Each row is one of 16 films with (001) faces that contain carbon. The columns give mean nearest-neighbour distance and surface energy. Every value was calculated with PET-OMat-S, using UPET.

```
crystal        crystal structure    film  mean nearest-neighbour distance (Å)  surface energy (J/m²)
CaC2(001)                 I4/mmm   9.5 Å                                 1.69                   0.65
VC(001)                rock salt  10.3 Å                                 2.01                   1.01
W2C(001)                    Pbcn   5.2 Å                                 2.06                   2.98
Mo2C(001)                   Pbcn   7.8 Å                                 2.08                   2.92
Ti2CN(001)                  Pmmn  12.0 Å                                 2.08                   3.58
Nb2VCN2(001)              I4/mmm   6.7 Å                                 2.11                   0.34
Ta2VC3(001)                 Immm   9.2 Å                                 2.14                   2.95
Ta4NbC4(001)                I4/m   6.7 Å                                 2.15                   1.69
HfNb2CN2(001)               Immm   4.7 Å                                 2.18                   2.01
Ta2NbC3(001)                Immm   9.4 Å                                 2.18                   2.91
TaC(001)               rock salt  13.4 Å                                 2.19                   1.19
HfTa2C3(001)                Cmcm   6.7 Å                                 2.21                   1.38
Zr3CN2(001)                 Immm  14.6 Å                                 2.25                   2.08
HfC(001)               rock salt   7.0 Å                                 2.27                   1.75
ZrHf2C3(001)                Immm  19.6 Å                                 2.27                   3.30
SnC(001)               rock salt   9.5 Å                                 2.34                   0.68
```

The mean nearest-neighbour distance and the surface energy show no clear relation in this table. The highest surface energy belongs to Ti2CN(001), at 3.58 J/m². The lowest belongs to Nb2VCN2(001), at 0.34 J/m². Compare Ta2NbC3(001) and TaC(001). Their mean nearest-neighbour distances are 2.18 Å and 2.19 Å, nearly equal. Their surface energies are 2.91 J/m² and 1.19 J/m², clearly apart.